# Surface energy and mean nearest-neighbour distance calculated for films with (11-20) faces that contain silver

The table below gives the surface energy and mean nearest-neighbour distance for 11 films with (11-20) faces that contain silver. All values were obtained from EAM calculations carried out in LAMMPS.

```
crystal          crystal structure    film  surface energy (J/m²)  mean nearest-neighbour distance (Å)
AgW2(11-20)              CdI2 type   9.3 Å                  1.711                                 2.74
AgAu2Pd(11-20)               P-6m2   8.7 Å                  1.266                                 2.72
AlCu2Ag2(11-20)                R3m   7.0 Å                  1.256                                 2.62
CoAg(11-20)                WC type   9.5 Å                  1.235                                 2.54
Al2CuAg(11-20)                 R3m   8.6 Å                  1.212                                 2.66
Al2NiAg(11-20)                 R3m   5.7 Å                  1.183                                 2.59
AgAu(11-20)                WC type   7.1 Å                  1.128                                 2.75
AlAg(11-20)                WC type   8.9 Å                  1.117                                 2.77
Ag3Au(11-20)                  R-3m   7.2 Å                  1.100                                 2.78
Al3Ag(11-20)                 P-6m2  13.0 Å                  1.080                                 2.78
Ag(11-20)                     R-3m   8.6 Å                  1.078                                 2.81
```

The mean nearest-neighbour distance and the surface energy are inversely correlated: where the mean nearest-neighbour distance is larger, the surface energy is usually lower. For AgW2(11-20) and Al2NiAg(11-20) the trend is reversed: AgW2(11-20) has the larger mean nearest-neighbour distance of the two (2.74 Å against 2.59 Å), while its surface energy is higher (1.711 J/m² against 1.183 J/m²). Although the mean nearest-neighbour distance is almost identical for AgW2(11-20) (2.74 Å) and AgAu(11-20) (2.75 Å), the surface energy differs markedly, at 1.711 J/m² and 1.128 J/m², respectively.